**Calculated values: defect formation energy and maximum shift of a host atom of point defects in crystals that contain cadmium**

We calculated the defect formation energy and maximum shift of a host atom of 13 point defects in crystals that contain cadmium with SevenNet-0 in SevenNet. The table collects the results.

| crystal | crystal structure | defect | defect formation energy (eV) | max. shift of a host atom (Å) |
|---|---|---|---|---|
| Zn2Cd2SeS3 | P3m1 | Cd-on-Zn antisite (site 3 of 4), cell of 48 atoms | 0.205 | 0.173 |
| GaInCdSe4 | I-4 | H interstitial, cell of 36 atoms | 0.371 | 0.333 |
| MgZnCd2O4 | Amm2 | Mg vacancy, cell of 31 atoms | 7.541 | 0.370 |
| Zn2Cd2HgS5 | R3m | S vacancy (next to 3 Cd and 1 Zn), cell of 29 atoms | 2.482 | 0.393 |
| Zn3CdO4 | P3m1 | Zn vacancy (site 1 of 3), cell of 31 atoms | 5.017 | 0.399 |
| Mg2CdO3 | I-4m2 | Mg vacancy, cell of 29 atoms | 7.755 | 0.424 |
| Cd5HgSe5S | R3 | H interstitial, cell of 25 atoms | 0.498 | 0.515 |
| ZnIn4CdO8 | F-43m | O vacancy (next to 3 In and 1 Zn), cell of 27 atoms | 3.831 | 0.543 |
| Zn3Cd3Te4Se2 | P3m1 | Se vacancy (next to 3 Cd and 1 Zn), cell of 35 atoms | 2.783 | 0.694 |
| ZnCdTe2 | P-4m2 | O interstitial, cell of 33 atoms | −0.342 | 0.893 |
| CdS | wurtzite | S interstitial, −1.6% biaxial strain in the (0001) plane, cell of 37 atoms | 2.613 | 1.118 |
| CdPtF6 | R-3 | Pt interstitial, cell of 33 atoms | 2.274 | 1.562 |
| BaSrCd4P4 | C2/m | Ba interstitial, cell of 31 atoms | −0.563 | 3.623 |

The defect formation energy is highest for the Mg vacancy in Mg2CdO3 (7.755 eV) and lowest for the Ba interstitial in BaSrCd4P4 (−0.563 eV). The data show no clear connection between the defect formation energy and the maximum shift of a host atom. For the 4 crystals that contain oxygen, the mean defect formation energy is 6.036 eV, compared with 1.147 eV for the rest. Energies are reported for neutral defects, taking the pure elements as the source and sink of atoms.